Computed substitution energy and gap between filled and empty levels for hafnium-doped crystals

The following table gives substitution energy and gap between filled and empty levels for 11 hafnium-doped crystals. The values were obtained from r2SCAN+rVV10 calculations performed with the unnamed plane-wave code.

```
crystal	crystal structure	defect	substitution energy (eV)	gap between filled and empty levels (eV)
In2Si2O7	C2/m	Hf-doped, cell of 33 atoms	-3.439	0.000
PbTiO3	P4mm	Hf-doped, cell of 40 atoms	-2.466	0.000
ScAlN2	P-3m1	Hf-doped, cell of 48 atoms	0.127	0.000
Ge2BiSbTe5	R3m	Hf-doped, cell of 36 atoms	-1.205	0.000
Bi3SbTe6	R3m	Hf-doped, cell of 40 atoms	-1.193	0.000
WSe2	P6_3/mmc	Hf-doped, cell of 24 atoms	-1.006	0.000
Sr3V2O8	R-3m	Hf-doped, cell of 26 atoms	2.325	0.079
ZnTe	zinc blende	Hf-doped, cell of 32 atoms	1.871	0.255
LaVO4	P2_1/c	Hf-doped, cell of 24 atoms	1.202	0.849
NbVO5	Cm	Hf-doped, cell of 28 atoms	0.154	0.987
TiSiC2	R3m	Hf-doped, −1% biaxial strain in the (0001) plane, cell of 64 atoms	0.441	1.469
```

The substitution energy ranges from -3.439 eV for Hf-doped In2Si2O7 to 2.325 eV for Hf-doped Sr3V2O8. As a rule, though not without exception, the crystals with a higher substitution energy also show a larger gap between filled and empty levels. The tendency does not hold for Hf-doped Sr3V2O8 compared with Hf-doped NbVO5. Although the substitution energy of Hf-doped Sr3V2O8 is higher, 2.325 eV as opposed to 0.154 eV, its gap between filled and empty levels of 0.079 eV is smaller than the 0.987 eV of Hf-doped NbVO5. For the 3 crystals that contain vanadium, the substitution energy averages 1.227 eV. The remaining crystals average -0.859 eV.

Defect energies are stated for neutral defects, with atoms exchanged with the pure elements.